# Crystals of two elements: mean nearest-neighbour distance and density of states near the Fermi level

Here we collect calculated mean nearest-neighbour distance and density of states near the Fermi level for 12 crystals of two elements. The calculations used LDA and were run in GPAW 26.7.0. No calculation was needed for the mean atomic mass, since it follows from the formula.

```
crystal,structure,mean nearest-neighbour distance (Å),mean atomic mass (u),DOS within 0.2 eV of the Fermi level (states/eV per atom)
AgF,rock salt,2.40,63,0.6
Hf2S,P6_3/mmc,2.58,130,0.4
VZn3,Cu3Au type,2.62,62,0.5
TiMo7,C2/m,2.67,90,0.5
HfSe,WC type,2.67,129,0.1
ScGe,rock salt,2.70,59,0.8
WMo2,I4/mmm,2.70,125,0.6
GaTe,zinc blende,2.77,99,0.9
NbAl,P4/mmm,2.78,60,0.5
SrIr2,cubic Laves,2.83,157,1.0
YMg,CsCl type,3.21,57,1.2
SrMg,CsCl type,3.52,56,0.8
```

The mean nearest-neighbour distance and the density of states near the Fermi level tend to go together in this table: a larger mean nearest-neighbour distance usually comes with a higher density of states near the Fermi level. Compare HfSe with AgF. Although HfSe has the larger mean nearest-neighbour distance (2.67 Å versus 2.40 Å), its density of states near the Fermi level of 0.1 states/eV per atom is lower than the 0.6 states/eV per atom of AgF.

NbAl and ScGe do not follow the tendency either. Although the mean nearest-neighbour distance of NbAl is larger (2.78 Å versus 2.70 Å), NbAl has a density of states near the Fermi level that is lower than that of ScGe, 0.5 states/eV per atom versus 0.8 states/eV per atom. Of all the crystals listed, YMg has the highest density of states near the Fermi level, at 1.2 states/eV per atom. The lowest value belongs to HfSe, at 0.1 states/eV per atom. Although the mean nearest-neighbour distance of HfSe (2.67 Å) is close to that of WMo2 (2.70 Å), their densities of states near the Fermi level differ clearly, at 0.1 states/eV per atom and 0.6 states/eV per atom.